Calculated density, formation energy and volume per atom for crystals that contain indium

We ran r2SCAN calculations in VASP 6.6.1 for 17 crystals that contain indium, and the table gives their density, formation energy and volume per atom.

| crystal | density (g/cm³) | formation energy (eV/atom) | volume per atom (Å³) |
|---|---|---|---|
| In2CdSnAsP3 (Cm) | 4.963 | −0.274 | 26.29 |
| K2InAuCl6 (Fm-3m) | 3.582 | −1.424 | 27.94 |
| AlGaIn2O6 (Cm) | 6.017 | −2.182 | 11.65 |
| VInPb2O6 (P4/mmm) | 8.592 | −1.732 | 13.07 |
| Al3In3As2N4 (P3m1) | 5.203 | −0.403 | 16.79 |
| AlGa2InS6 (R3) | 4.163 | −0.794 | 18.89 |
| Li3MgIn4 (P-4m2) | 4.959 | −0.249 | 21.11 |
| Ga2InSb3 (I-4m2) | 5.543 | −0.218 | 30.93 |
| InCuSeS (P-4) | 5.263 | −0.600 | 22.83 |
| Al3InBi3As (Cm) | 6.020 | −0.113 | 30.95 |
| Al2In5Sb2N5 (R3m) | 5.986 | −0.161 | 18.66 |
| In3AsPN (Imm2) | 5.662 | −0.143 | 22.70 |
| LaSc6InN8 (C2/m) | 5.229 | −1.719 | 12.61 |
| In5Pb3 (C222) | 8.727 | 0.013 | 28.44 |
| Lu3Al4InO12 (R3) | 7.754 | −3.342 | 10.06 |
| ZnIn4CdS8 (F-43m) | 4.727 | −0.812 | 22.42 |
| Ga3InSb4 (Amm2) | 5.526 | −0.215 | 30.46 |

The volume per atom ranges from 10.06 Å³ for Lu3Al4InO12 up to 30.95 Å³ for Al3InBi3As. The formation energy and the volume per atom tend to rise together: a higher formation energy usually comes with a larger volume per atom. An exception appears with Al2In5Sb2N5 (formation energy −0.161 eV/atom, volume per atom 18.66 Å³) and K2InAuCl6 (formation energy −1.424 eV/atom, volume per atom 27.94 Å³): the crystal with the higher formation energy, Al2In5Sb2N5, has the smaller volume per atom.